### Point defects in crystals that contain platinum: maximum atomic spin moment and density of states near the Fermi level

For 7 point defects in crystals that contain platinum, maximum atomic spin moment and density of states near the Fermi level were calculated with PBEsol, using GPAW. The table gives the results.

| crystal | crystal structure | defect | max. spin moment of an atom (μB) | DOS within 0.4 eV of the Fermi level (states/eV per atom) |
|---|---|---|---|---|
| MnFe2Ni5Pt4 | P4mm | 10% Au | 3.4 | 0.923 |
| FeNiPdPt | Pmmm | 25% Ga | 3.1 | 0.843 |
| FeCoNiPt | Pmmm | 25% Pd | 2.9 | 0.812 |
| Fe3Pt | Cu3Au type | Pt vacancy, cell of 31 atoms | 2.6 | 1.189 |
| Fe2PtRu | P4/mmm | Ag-doped, cell of 32 atoms | 2.5 | 0.998 |
| NiCu8Pt3 | Pmmm | 12.5% Co | 1.9 | 0.730 |
| CoCuPt | P3m1 | 11.1% Ag | 1.8 | 0.973 |

Across these crystals, maximum atomic spin moment does not follow density of states near the Fermi level in any clear way. The Pt vacancy in Fe3Pt has the highest density of states near the Fermi level in the table, 1.189 states/eV per atom. NiCu8Pt3 with 12.5% Co has the lowest, 0.730 states/eV per atom. Mean density of states near the Fermi level: 0.827 states/eV per atom for the 4 crystals that contain nickel, 1.053 states/eV per atom for the others.